**Minimum direct gaps in a set of crystals of space group P3m1**

Using GPAW 26.7.0 at the GLLB-SC level, I obtained the minimum direct gaps for 9 crystals of space group P3m1, as tabulated below. For the crystal structures, I relied on a prior relaxation performed with PBE. The mean atomic mass is taken from the formula of each crystal and does not come from the computations.

```
crystal    mean atomic mass (u)  minimum direct gap (eV)
ZnBeS2                     34.6                      4.9
Mg3HgS4                    50.2                      2.5
SiGe                       50.4                      1.5
ZnCdTeSe                   96.1                      1.3
MgZnHgTe3                 112.2                      0.9
Si3Ge                      39.2                      0.9
SiSn                       73.4                      0.8
Al3In2BN6                  33.8                      0.8
SiGe5                      65.2                      0.2
```

In terms of minimum direct gap, ZnBeS2 (4.9 eV) and SiGe5 (0.2 eV) mark the two ends of the set. Within this table, the minimum direct gap and the mean atomic mass appear to be unrelated. Averaged over the 3 crystals that contain zinc, the minimum direct gap is 2.4 eV. The remaining crystals average 1.1 eV.